For 11 crystals of space group P4/mmm, densities of states near the Fermi level were calculated with PBE using VASP. The results are given below. The geometries were taken from a previous relaxation with r2SCAN. The column for mean atomic mass is computed from the formula alone.

```json
[
  {"crystal": "Al5CuW2", "DOS within 0.2 eV of the Fermi level (states/eV per atom)": 0.12, "mean atomic mass (u)": 71},
  {"crystal": "Sr2NbBiO6", "DOS within 0.2 eV of the Fermi level (states/eV per atom)": 0.13, "mean atomic mass (u)": 57},
  {"crystal": "Ba2TiNbO6", "DOS within 0.2 eV of the Fermi level (states/eV per atom)": 0.23, "mean atomic mass (u)": 51},
  {"crystal": "Ti3NbN4", "DOS within 0.2 eV of the Fermi level (states/eV per atom)": 0.42, "mean atomic mass (u)": 37},
  {"crystal": "GaCuRe2", "DOS within 0.2 eV of the Fermi level (states/eV per atom)": 0.72, "mean atomic mass (u)": 126},
  {"crystal": "Ta3Si5", "DOS within 0.2 eV of the Fermi level (states/eV per atom)": 0.77, "mean atomic mass (u)": 85},
  {"crystal": "GaAuRe2", "DOS within 0.2 eV of the Fermi level (states/eV per atom)": 0.77, "mean atomic mass (u)": 160},
  {"crystal": "NbV3N4", "DOS within 0.2 eV of the Fermi level (states/eV per atom)": 0.79, "mean atomic mass (u)": 38},
  {"crystal": "GaAgRe2", "DOS within 0.2 eV of the Fermi level (states/eV per atom)": 0.88, "mean atomic mass (u)": 138},
  {"crystal": "GaHgRe2", "DOS within 0.2 eV of the Fermi level (states/eV per atom)": 0.93, "mean atomic mass (u)": 161},
  {"crystal": "Ti2AlCu", "DOS within 0.2 eV of the Fermi level (states/eV per atom)": 1.00, "mean atomic mass (u)": 47}
]
```

The highest density of states near the Fermi level in the table belongs to Ti2AlCu (1.00 states/eV per atom), the lowest to Al5CuW2 (0.12 states/eV per atom). No clear relation between density of states near the Fermi level and mean atomic mass is seen in this table.

The series GaCuRe2 0.72 states/eV per atom, GaAgRe2 0.88 states/eV per atom, GaAuRe2 0.77 states/eV per atom shows no steady trend in density of states near the Fermi level, although only one element changes down its group. Separating the 4 crystals that contain niobium from the others gives mean densities of states near the Fermi level of 0.39 states/eV per atom and 0.74 states/eV per atom, respectively.